Below, the densities of states near the Fermi level are listed for 15 crystals of space group R-3m. These values were obtained from calculations with PBE in FLEUR MaX-R8.1. The crystal structures had been relaxed with PBEsol before these calculations were made. The mean atomic mass is not a result of the calculations but follows directly from the formula.

```
crystal     DOS within 0.2 eV of the Fermi level (states/eV per atom)  mean atomic mass (u)
Mn2GaCo4Ge                                                        0.4                    61
TiNiSi4                                                           0.3                    36
Cr2SeO                                                            0.6                    50
InPd                                                              0.4                   111
AuPt                                                              0.6                   196
W4Mo                                                              0.5                   166
TiMo3                                                             0.8                    84
AgMo                                                              0.7                   102
CoPt                                                              1.0                   127
Ta4MoC5                                                           0.4                    88
Ni2PdPt                                                           1.4                   105
Zr5C2N3                                                           0.2                    52
Li3Al2                                                            0.2                    15
ZrNb3C4                                                           0.3                    52
ZrCdH6                                                            0.1                    26
```

Of all crystals listed, Ni2PdPt has the highest density of states near the Fermi level, at 1.4 states/eV per atom, and ZrCdH6 the lowest, at 0.1 states/eV per atom. Where the density of states near the Fermi level is higher, the mean atomic mass is mostly higher too. An exception is seen with TiMo3 and InPd: TiMo3 has the higher density of states near the Fermi level (0.8 states/eV per atom against 0.4 states/eV per atom), yet its mean atomic mass (84 u) is lower than that of InPd (111 u). The 3 crystals that contain platinum have a mean density of states near the Fermi level of 1.0 states/eV per atom, and the others one of 0.4 states/eV per atom.